For 6 crystals that contain yttrium, the table gives the Young's modulus, elastic constant C44, density and elastic constant C11 as calculated with PBE in CP2K.

```
crystal,Young's modulus (GPa),C44 (GPa),density (g/cm³),C11 (GPa)
YTl (CsCl type),49,31,8.86,66.05
YNiBi (half-Heusler),121,42,8.57,159.92
YInN2 (R-3m),199,61,6.87,302.27
YScInN3 (P3m1),241,78,6.12,329.23
YGa2InN4 (P-42m),132,60,5.72,170.14
YAlN2 (P4/mmm),316,147,4.86,355.44
```

On the whole, the Young's modulus is lower where the density is higher. Against this tendency, YInN2 has a higher density than YGa2InN4 (6.87 g/cm³ against 5.72 g/cm³) and still a higher Young's modulus (199 GPa against 132 GPa).